The effective hole mass and minimum optical phonon frequency of crystals of two elements

The following table gives the calculated effective hole mass and minimum optical phonon frequency of 11 crystals of two elements. The calculations were carried out with PBEsol in VASP.

```
crystal  structure  hole mass (mₑ)  min. optical phonon at Γ (cm⁻¹)
Li3N        P6/mmm            1.35                           -96.63
ZnF2        P6_222            2.00                           -41.62
ZnTe        P6_3mc            0.20                            38.57
CdP2        Pna2_1            0.54                            55.06
SiS2      P4_12_12            0.66                            57.60
Si3Ge         P2/m            0.19                            73.13
MgO       P4_2/mnm            1.94                           103.26
SiC          P-6m2            0.55                           161.45
TaN         I4_1md            0.17                           168.05
AlN      NiAs type            0.66                           200.08
FeS2          Pnnm            0.76                           209.01
```

At one end of the range lies ZnF2, with an effective hole mass of 2.00 mₑ, and at the other end lies TaN, with an effective hole mass of 0.17 mₑ. When the entries are compared, no systematic connection is found between the effective hole mass and the minimum optical phonon frequency.

Imaginary frequencies are given in the table with a negative sign. Their presence shows that the structure, as given, is not stable.